### Calculated Young's modulus and elastic constant C44 for crystals that contain iron

Here 16 crystals that contain iron appear with their Young's modulus and elastic constant C44, each computed with MACE-MPA-0 using MACE 0.3.16. Calculations of this kind do not show whether all of these crystals can be made, and some of them exist only on paper.

```
crystal	Young's modulus (GPa)	C44 (GPa)
Zn2FeRu3Si2 (I4mm)	206.34	92
Fe4Si3C (R3)	208.22	72
Mn2FeC6N6 (P-31m)	101.34	62
Ba2FeSnO6 (P4/mmm)	172.91	70
TiFe3N (Pm-3m)	218.78	86
NaNb2FeO6 (P4/mmm)	203.10	50
Fe2Co3Pt3 (P4mm)	245.57	122
Ba2TaFeO6 (P4/mmm)	203.78	84
Fe3Sn (Fm-3m)	137.04	86
FeCoNi9Pt (P4mm)	260.19	132
Nb2FeRu (P4/mmm)	119.16	54
MnFePd9Pt (P3m1)	166.44	53
KFe2Hg9 (P6/mmm)	21.20	11
Fe3NiN (Pm-3m)	242.81	94
Cr2FeTe4 (spinel)	48.87	22
AlFe6SnC2 (Fm-3m)	277.91	98
```

The Young's modulus ranges from 21.20 GPa for KFe2Hg9 to 277.91 GPa for AlFe6SnC2. The table shows a tendency for the elastic constant C44 to increase with the Young's modulus. Compare NaNb2FeO6 with Mn2FeC6N6: NaNb2FeO6 has the higher Young's modulus (203.10 GPa versus 101.34 GPa) but the lower elastic constant C44 (50 GPa versus 62 GPa). Likewise, Fe4Si3C shows a higher Young's modulus than Fe3Sn (208.22 GPa versus 137.04 GPa) and still has an elastic constant C44 (72 GPa) that is lower than that of Fe3Sn (86 GPa).